For this table we calculated the gap between filled and empty levels, defect formation energy, outward shift of the neighbours and maximum shift of a host atom of 10 sulfur vacancies, using PBE+D3(BJ) as implemented in VASP 6.6.1.

```
crystal    crystal structure                                      defect  gap between filled and empty levels (eV)  defect formation energy (eV)  mean outward shift of neighbours (Å)  max. shift of a host atom (Å)
NbS2Cl2                 C2/m   S vacancy (site 2 of 2), cell of 29 atoms                                       1.3                          0.85                                 −0.86                           0.86
W3MoSe5S3               P3m1   S vacancy (site 2 of 3), cell of 35 atoms                                       0.5                          3.67                                 −0.04                           0.04
WSeS                   P-6m2                 S vacancy, cell of 23 atoms                                       0.2                          3.73                                 −0.04                           0.04
W2Se3S                  P3m1                 S vacancy, cell of 23 atoms                                       0.5                          3.79                                 −0.05                           0.05
Mo2SeS3                P-3m1   S vacancy (site 1 of 3), cell of 35 atoms                                       0.0                          3.33                                 −0.01                           0.08
Sn2SeS3                 P3m1   S vacancy (site 2 of 6), cell of 35 atoms                                       0.5                          1.52                                  0.05                           0.67
SnS2                  P6_3mc   S vacancy (site 1 of 2), cell of 23 atoms                                       0.5                          1.85                                  0.01                           0.67
WMoSeS3                 P3m1   S vacancy (site 4 of 6), cell of 35 atoms                                       0.2                          3.32                                  0.00                           0.07
WMoS4                  P-6m2   S vacancy (next to 3 W), cell of 23 atoms                                       0.5                          3.45                                 −0.04                           0.05
BiSbS3                    Cm  S vacancy (next to 2 Sb), cell of 29 atoms                                       0.3                          1.58                                 −0.12                           0.14
```

Averaged over the 5 crystals that contain tungsten, the maximum shift of a host atom is 0.05 Å. For the remaining crystals it is 0.48 Å. There is a general trend in the table for the maximum shift of a host atom to be smaller where the defect formation energy is higher. The trend does not hold for the S vacancy in W2Se3S and the S vacancy in W3MoSe5S3. The S vacancy in W2Se3S has a higher defect formation energy than the S vacancy in W3MoSe5S3 (3.79 eV and 3.67 eV). Its maximum shift of a host atom of 0.05 Å is still larger than the 0.04 Å of the S vacancy in W3MoSe5S3. The defects are neutral, and their energies are for atoms exchanged with the pure elements.